We calculated the substitution energy, distance to the site's neighbours and change in volume per atom of 10 boron-doped crystals with PET-OMat-S, running the calculations in UPET. The table gathers the results.

```
crystal	crystal structure	defect	substitution energy (eV)	mean distance to neighbours (Å)	change in volume (%)
SiO2	I-4	B-doped, cell of 36 atoms	3.46	1.47	-5.369
TiC	P6_3/mmc	B-doped, cell of 32 atoms	1.67	2.16	0.925
Ti2AlC	P6_3/mmc	B-doped, cell of 32 atoms	1.43	2.16	0.988
Si5GeSnC5	R3	B-doped, cell of 24 atoms	0.96	1.71	-3.026
SiGe	P-6m2	B-doped, cell of 32 atoms	0.82	2.13	-2.768
Si5Ge	Pmma	B-doped, cell of 48 atoms	0.55	2.11	-1.714
ZrTa2C3	P-3m1	B-doped, cell of 36 atoms	0.53	2.32	0.497
Si9Ge	I-4	B-doped, cell of 30 atoms	0.43	2.07	-2.820
Hf3Al2WC2	P3m1	B-doped, cell of 32 atoms	0.28	2.25	0.595
Ge3C	P-4m2	B-doped, cell of 32 atoms	-1.28	2.13	0.542
```

As a rough rule, crystals with a larger distance to the site's neighbours also tend to have a larger change in volume per atom. B-doped ZrTa2C3 and B-doped TiC run against this tendency. B-doped ZrTa2C3 has the larger distance to the site's neighbours of the two (2.32 Å and 2.16 Å), while its change in volume per atom is smaller (0.497 % and 0.925 %).

The defects here are neutral, and their energies are for atoms exchanged with the pure elements.